This table reports the electron affinity, minimum direct gap and ionisation energy of 7 sheets that contain molybdenum, calculated with r2SCAN+rVV10 using VASP. All crystal structures were relaxed beforehand with PBE+D3(BJ).

```
crystal	form	electron affinity (eV)	minimum direct gap (eV)	ionisation energy (eV)
WMoO4	2 layers	5.654	1.768	6.708
MoS2	turned 180°, S over S	4.229	1.912	5.884
WMoS4	2 layers	4.199	1.819	5.560
MoSe2	turned 180°, Se over Mo	4.066	1.624	5.279
MoTeS	2 layers	4.089	1.243	5.139
WMoSe4	4 layers	4.111	1.295	5.106
MoTe2	turned 180°, Te over a hollow	3.866	1.239	5.001
```

There is a general tendency for the minimum direct gap to be larger where the ionisation energy is higher. One deviation concerns WMoO4 and MoS2, where the ionisation energy is higher for WMoO4 (6.708 eV, compared with 5.884 eV for MoS2) but the minimum direct gap of WMoO4 (1.768 eV) is smaller than that of MoS2 (1.912 eV). Across the table, the minimum direct gap ranges from 1.239 eV for MoTe2 to 1.912 eV for MoS2.